### Survey of shear modulus, formation energy and minimum optical phonon frequency across crystals of space group Cmmm

For 15 crystals of space group Cmmm, the shear modulus, formation energy and minimum optical phonon frequency were calculated with MACE-MPA-0 using MACE 0.3.16, and the results are collected in the table below.

```
crystal    shear modulus (GPa)  formation energy (eV/atom)  min. optical phonon at Γ (cm⁻¹)
BiSbS2O2                  30.3                     -0.5917                            -50.2
LaGaInPd                  28.9                     -0.7199                             51.5
FeIr2Sn3                  65.2                     -0.1323                             29.5
Fe2CoNi9                 105.0                     -0.0540                            115.4
Zr2InCuAu                 33.0                     -0.3682                             58.6
InFe5                     66.9                      0.1552                             93.8
LaGa2Pd                   32.0                     -0.7725                             53.1
TiAl2W                    45.8                     -0.2335                             99.9
HfNb3S8                   40.2                     -0.9933                             60.3
Fe7Pt                     79.2                     -0.0256                            106.2
NbRuO4                    58.8                     -1.9066                            -98.8
HfTiS4                    28.8                     -1.2995                             64.1
NaLaHf2O6                 88.8                     -3.4099                            -94.7
MgNb2O6                   74.8                     -2.7491                           -122.8
NbW5                     130.2                     -0.0365                             58.8
```

There is a general tendency for the minimum optical phonon frequency to be higher where the formation energy is higher, although the pattern is not strict. An exception is FeIr2Sn3 compared with HfTiS4: although the formation energy of FeIr2Sn3 is higher (-0.1323 eV/atom against -1.2995 eV/atom), its minimum optical phonon frequency is lower (29.5 cm⁻¹ against 64.1 cm⁻¹). The comparison of BiSbS2O2 with HfNb3S8 gives a further counter-example. The formation energy of BiSbS2O2 is higher (-0.5917 eV/atom versus -0.9933 eV/atom), yet its minimum optical phonon frequency is lower, at -50.2 cm⁻¹ as opposed to 60.3 cm⁻¹.

A negative value in the table below should be read as an imaginary frequency, and it shows that the structure is not stable as it stands. It should be borne in mind that some of these crystals exist only on paper, as calculations such as these cannot establish whether each can be made.